The table lists the maximum shift of a host atom, defect formation energy, outward shift of the neighbours and gap between filled and empty levels of 6 point defects in crystals that contain gallium. All values were calculated with PBEsol in CP2K.

\begin{tabular}{lrrrrrr}
\hline
crystal & crystal structure & defect & max. shift of a host atom (Å) & defect formation energy (eV) & mean outward shift of neighbours (Å) & gap between filled and empty levels (eV) \\
\hline
GaIn2AsP2 & P3m1 & P vacancy (next to 3 Ga and 1 In), cell of 23 atoms & 1.1 & 2.38 & -0.2 & 0.00 \\
Al6GaAs6P & Cm & Al vacancy (site 6 of 6), cell of 27 atoms & 0.3 & 4.08 & -0.2 & 0.00 \\
Al3Ga2InAs6 & Cm & In-on-Al antisite (site 3 of 3), cell of 24 atoms & 0.2 & 0.61 & 0.1 & 0.53 \\
Al2GaAs3 & I-4m2 & Al-on-Ga antisite, cell of 30 atoms & 0.0 & -0.26 & 0.0 & 1.23 \\
Sc2GaInO6 & P-3m1 & Ga-on-Sc antisite, cell of 30 atoms & 0.1 & 3.87 & -0.1 & 2.00 \\
Al2GaInN4 & I-4 & Ga-on-In antisite, cell of 32 atoms & 0.1 & -1.14 & -0.1 & 2.04 \\
\hline
\end{tabular}

- Of all entries, the P vacancy in GaIn2AsP2 has the largest maximum shift of a host atom: 1.1 Å. At the other end is the Al-on-Ga antisite in Al2GaAs3, with 0.0 Å.
- The gap between filled and empty levels and the maximum shift of a host atom tend to move in opposite directions. A larger gap between filled and empty levels usually comes with a smaller maximum shift of a host atom.
- An exception: the Ga-on-In antisite in Al2GaInN4 has a larger gap between filled and empty levels than the Al-on-Ga antisite in Al2GaAs3 (2.04 eV against 1.23 eV). Its maximum shift of a host atom is larger all the same (0.1 Å against 0.0 Å).

We treat neutral defects only. The reference for exchanged atoms is the pure elements.